Density and mean nearest-neighbour distance of crystals that contain selenium

For 11 crystals that contain selenium, the density and mean nearest-neighbour distance were calculated with PET-OMAD-S in UPET and are given in the table. Unlike the other columns, the mean atomic mass is not calculated but taken from the formula.

```
crystal      structure  density (g/cm³)  mean atomic mass (u)  mean nearest-neighbour distance (Å)
Sc2SeC             R3m            3.640                 45.22                                2.233
AlCuSe2            R3m            4.814                 62.12                                2.365
AlInCdSe4          I-4            5.108                 81.44                                2.471
CdCu2SiSe4         I-4            5.505                 72.93                                2.376
KLaHf2Se6       P4/mmm            6.123                100.88                                2.773
Sn4TeSe2S         C2/m            6.157                 99.06                                2.955
Ge2Sn2TeSe3     P4/mmm            6.160                 93.40                                2.924
Ge2TeSe           R-3m            6.196                 87.96                                2.835
Te3Se5           Pm-3m            6.449                 97.21                                2.925
Sn5Te4Se        I4/mmm            6.532                118.29                                3.069
CaPb3Se4         Pm-3m            7.299                122.20                                3.029
```

The mean nearest-neighbour distance ranges from 2.233 Å for Sc2SeC to 3.069 Å for Sn5Te4Se. As a tendency, the density increases with the mean nearest-neighbour distance. The tendency does not hold for Sn4TeSe2S and Ge2TeSe. Although Sn4TeSe2S has a larger mean nearest-neighbour distance, 2.955 Å against 2.835 Å, its density of 6.157 g/cm³ is lower than the 6.196 g/cm³ of Ge2TeSe.